This table collects calculated volume per atom, formation energy, lattice parameter c and density for 12 crystals of space group P6_222. The method throughout is SevenNet-0, and the program is SevenNet.

```
crystal,volume per atom (Å³),formation energy (eV/atom),c (Å),density (g/cm³)
SiO2,14.0,-2.8344,5.588,2.37
TiO2,20.1,-3.0455,6.335,2.20
CrSi2,11.9,-0.4097,6.363,5.04
MoSi2,13.6,-0.5273,6.519,6.21
TaSi2,14.7,-0.4826,6.598,8.94
NbSi2,14.8,-0.5632,6.616,5.58
WSi2,13.7,-0.3769,6.635,9.72
Al2W,15.5,-0.2006,6.753,8.50
TaGe2,16.4,-0.2564,6.810,11.00
WGe2,15.4,0.0105,6.835,11.84
WSn2,20.0,0.6484,7.187,11.66
WAs2,16.0,0.3083,7.364,11.51
```

Among these crystals the formation energy is highest for WSn2 and lowest for TiO2, with values of 0.6484 eV/atom and -3.0455 eV/atom. The formation energy and the lattice parameter c tend to go together here. Where the formation energy is higher, the lattice parameter c is mostly larger as well.

Compare CrSi2 with NbSi2: the formation energy of CrSi2 is higher (-0.4097 eV/atom against -0.5632 eV/atom), while its lattice parameter c is smaller (6.363 Å against 6.616 Å). This runs against the tendency. Of the crystals listed, 5 contain tungsten. Their mean formation energy is 0.0779 eV/atom, while that of the others is -1.1599 eV/atom.